For each of 11 crystals of three elements, the net spin moment per atom, density and volume per atom were calculated with PBEsol, using VASP, and are entered in the table.

| crystal | net moment per atom (μB) | density (g/cm³) | volume per atom (Å³) |
|---|---|---|---|
| Co3Ir3W2 (Amm2) | 0.1 | 17.96 | 12.96 |
| In3Ni4Au (P-6m2) | 0.2 | 9.89 | 16.30 |
| CoCuO4 (Cmmm) | 0.3 | 5.70 | 9.06 |
| Cd3CoO4 (Pm-3m) | 0.4 | 7.80 | 12.24 |
| LaGdP12 (Fm-3m) | 0.5 | 3.17 | 25.01 |
| Cr2CN (P4/mmm) | 0.8 | 6.45 | 8.37 |
| FeAsO4 (Cmcm) | 0.8 | 4.63 | 11.63 |
| Sr2MnO3 (C2/c) | 0.8 | 5.06 | 15.22 |
| FeNi6Pt (Cmcm) | 0.9 | 11.21 | 11.16 |
| NbFe6Pb6 (P6/mmm) | 1.1 | 12.00 | 17.78 |
| InFeCo2 (P4/mmm) | 1.3 | 9.37 | 12.78 |

- Plotted against the net spin moment per atom, the volume per atom would show no clear pattern for these entries.
- The largest net spin moment per atom in the table is that of InFeCo2 (1.3 μB), the smallest that of Co3Ir3W2 (0.1 μB).
- Split by whether they contain iron: 4 crystals do, with a mean net spin moment per atom of 1.0 μB, and the rest average 0.4 μB.